## Calculated defect formation energy and maximum gap near the Fermi level of point defects in crystals that contain hafnium

The following table summarises the defect formation energy and maximum gap near the Fermi level of 10 point defects in crystals that contain hafnium, each calculated with r2SCAN as implemented in GPAW 26.7.0.

| crystal | crystal structure | defect | defect formation energy (eV) | max. gap near the Fermi level (eV) |
|---|---|---|---|---|
| ZrHfO4 | I4_1/a | Hf vacancy, cell of 23 atoms | 17.1 | 3.234 |
| Hf2N2O | I4/mmm | Hf vacancy, cell of 24 atoms | 14.6 | 2.103 |
| HfTi3O8 | C222 | Xe interstitial, cell of 37 atoms | 8.2 | 2.764 |
| HfGeO4 | I4_1/a | O vacancy, cell of 23 atoms | 4.4 | 3.293 |
| HfSiGeSnO8 | I-4m2 | O vacancy (3-fold site), cell of 23 atoms | 3.7 | 1.583 |
| HfSn3S8 | R-3m | Sn vacancy, cell of 23 atoms | 2.9 | 1.220 |
| HfSiC2 | P3m1 | Si-on-C antisite (next to 1 Hf and 3 Si), cell of 32 atoms | 1.8 | 0.682 |
| Zr2HfTiO8 | I-4 | Ti interstitial, cell of 25 atoms | 1.6 | 2.457 |
| HfTiS4 | Pc | Ti-on-Hf antisite, cell of 24 atoms | 1.1 | 0.553 |
| ZrHfSn2O8 | Pm | Zr-on-Sn antisite (site 1 of 2), cell of 24 atoms | -6.1 | 3.924 |

The maximum gap near the Fermi level does not follow the defect formation energy in any obvious way here. The defect formation energy is highest for the Hf vacancy in ZrHfO4 (17.1 eV) and lowest for the Zr-on-Sn antisite in ZrHfSn2O8 (-6.1 eV). The mean defect formation energy is 0.2 eV for the 3 crystals that contain tin and 7.0 eV for all other entries. The defects are neutral, and their energies refer to atoms exchanged with the pure elements.